# Calculated density of states near the Fermi level and net spin moment per atom for crystals that contain iron

This brief covers 12 crystals that contain iron. The density of states near the Fermi level and net spin moment per atom in the table come from my r2SCAN+rVV10 calculations in VASP 6.6.1. The geometries come from an earlier relaxation with r2SCAN.

| crystal | structure | DOS within 0.2 eV of the Fermi level (states/eV per atom) | net moment per atom (μB) |
|---|---|---|---|
| MnFeCo3Ni3 | P-4m2 | 0.602 | 1.75 |
| FeNiPdPt | P2/m | 0.697 | 1.16 |
| Mn5FeSi2 | Amm2 | 0.660 | 2.20 |
| Fe3CoB4 | Pm | 0.577 | 0.67 |
| AlFe6Si | R-3m | 0.849 | 1.74 |
| Mn5FeSn2 | Amm2 | 0.552 | 2.65 |
| Ba2TaFeO6 | P4/mmm | 0.153 | 0.47 |
| AlFe6SnC2 | Fm-3m | 0.701 | 1.13 |
| MnFePt6 | P4/mmm | 0.629 | 1.18 |
| LiFeO2 | I4_1/amd | 0.086 | 1.24 |
| FeNi2Pd | R3m | 0.956 | 1.21 |
| Mn5FeGe2 | Amm2 | 0.604 | 2.55 |

The highest density of states near the Fermi level in the table belongs to FeNi2Pd, at 0.956 states/eV per atom, and the lowest to LiFeO2, at 0.086 states/eV per atom. The density of states near the Fermi level does not follow the net spin moment per atom in any clear way here. The crystals that contain nickel, 3 in number, average 0.752 states/eV per atom in density of states near the Fermi level, while the rest average 0.535 states/eV per atom.